This file covers 16 crystals that contain selenium. Their volume per atom and density are results of calculations with rev-vdW-DF2 in Quantum ESPRESSO, not measured values. The mean atomic mass is not a calculated result. It follows directly from the chemical formula.

```
crystal             volume per atom (Å³)  mean atomic mass (u)  density (g/cm³)
TiPtSe2S2 (Cm)                      20.3                    78              6.3
Mo4Te3SeS4 (P3m1)                   20.9                    81              6.4
ZrTi2Se3S3 (P3m1)                   21.3                    58              4.5
GeSe (rock salt)                    22.4                    76              5.6
W2Sn3Se5S5 (P3m1)                   22.5                    85              6.3
Ti2Sn3Se5S5 (P3m1)                  23.2                    67              4.8
MoTeSe (Pm)                         23.2                   101              7.2
TiSnSe4 (P2/m)                      24.3                    80              5.5
Hf2TeSeS2 (Cm)                      25.0                   105              7.0
AlSe (R3m)                          25.0                    53              3.5
GaInSe2 (Cm)                        25.2                    86              5.6
SnSe (Cmcm)                         26.7                    99              6.1
Pb2SeS (R-3m)                       27.9                   131              7.8
GaSbTe2Se (R3m)                     28.1                   105              6.2
Pb4TeSe2S (Pm)                      30.4                   143              7.8
SnBi2Te2Se2 (R3m)                   31.2                   136              7.2
```

Crystals with a higher mean atomic mass tend to have a higher density as well, although the relation is not strict. One case that departs from this is GaInSe2, whose mean atomic mass of 86 u exceeds the 78 u of TiPtSe2S2, while its density of 5.6 g/cm³ is lower than the 6.3 g/cm³ of TiPtSe2S2. That GaInSe2 is less dense than TiPtSe2S2 while having heavier atoms is explained by the space they occupy. Each atom of GaInSe2 takes up 25.2 Å³, against 20.3 Å³ in TiPtSe2S2. Whether all of these crystals can be made is beyond what such calculations show, and some of them exist only on paper.